# Density of states near the Fermi level, volume per atom and band gap of crystals of space group P4/nmm that contain oxygen

The table lists the density of states near the Fermi level, volume per atom and band gap of 8 crystals of space group P4/nmm that contain oxygen, calculated with r2SCAN in the unnamed code. The mean atomic mass follows from the chemical formula alone.

| crystal | DOS within 0.2 eV of the Fermi level (states/eV per atom) | volume per atom (Å³) | band gap (eV) | mean atomic mass (u) |
|---|---|---|---|---|
| LaFeAsO | 0.451 | 17.2 | 0.0 | 71 |
| CrWSbO | 0.367 | 19.4 | 0.0 | 93 |
| ZnGeO2 | 0.132 | 14.7 | 0.0 | 43 |
| CrWPO | 0.322 | 16.3 | 0.0 | 71 |
| CrWAsO | 0.271 | 17.4 | 0.0 | 82 |
| CuGeO2 | 0.269 | 14.0 | 0.0 | 42 |
| SnSO | 0.422 | 16.2 | 0.0 | 56 |
| LuO2 | 0.310 | 10.7 | 0.0 | 69 |

CrWSbO has the largest volume per atom in the set, 19.4 Å³, while LuO2 has the smallest volume per atom, 10.7 Å³. In general, the mean atomic mass is higher where the volume per atom is larger. The tendency does not hold for ZnGeO2 and LuO2. Although ZnGeO2 has a larger volume per atom, 14.7 Å³ against 10.7 Å³, its mean atomic mass of 43 u is lower than the 69 u of LuO2. Crystals that contain chromium, 3 in number, have a mean volume per atom of 17.7 Å³, while the rest average 14.6 Å³. Replacing one element by the next in its group increases the volume per atom each time: CrWPO 16.3 Å³, CrWAsO 17.4 Å³, CrWSbO 19.4 Å³.